Distance to the site's neighbours, change in volume per atom and density of states near the Fermi level of point defects in crystals that contain carbon

The distance to the site's neighbours, change in volume per atom and density of states near the Fermi level of 10 point defects in crystals that contain carbon are collected here. Each value is the result of a calculation with PBEsol in VASP 6.6.1.

```
crystal,crystal structure,defect,mean distance to neighbours (Å),change in volume (%),DOS within 0.4 eV of the Fermi level (states/eV per atom)
MoC,WC type,5.56% Fe,2.1380,-1.189,0.24
WSiC2,P3m1,"P-doped, −0.5% biaxial strain in the (0001) plane, cell of 32 atoms",2.1834,1.548,0.32
Ta3Nb2C5,R-3m,16.7% Hf,2.2508,0.661,0.33
Si5C3,Pm,"Bi-doped, cell of 32 atoms",2.2512,2.185,0.19
SiC,Pm,"N-doped, cell of 24 atoms",2.2631,3.647,0.04
Zr2CN,P4/mmm,8.33% Hf,2.3028,-0.370,0.25
Hf2Ti3C2N3,Cm,25% Si,2.4012,5.766,0.34
Nb4MnC2S4,P2/m,25% Br,2.7645,8.926,0.38
V2AlC,P6_3/mmc,"Si-doped, cell of 32 atoms",2.7656,-0.978,0.55
Ti2GeC,P6_3/mmc,25% Al,2.9577,1.130,0.39
```

Si-doped V2AlC has the highest density of states near the Fermi level in the table, 0.55 states/eV per atom. The lowest density of states near the Fermi level belongs to N-doped SiC, at 0.04 states/eV per atom. As a rule here, the density of states near the Fermi level is higher in crystals whose distance to the site's neighbours is larger. Compare N-doped SiC with P-doped WSiC2. With 2.2631 Å against 2.1834 Å, N-doped SiC has the larger distance to the site's neighbours. Its density of states near the Fermi level, however, is lower, at 0.04 states/eV per atom against 0.32 states/eV per atom. Compare Ta3Nb2C5 with 16.7% Hf and N-doped SiC. Their distances to the site's neighbours nearly match at 2.2508 Å and 2.2631 Å, while their densities of states near the Fermi level are 0.33 states/eV per atom and 0.04 states/eV per atom.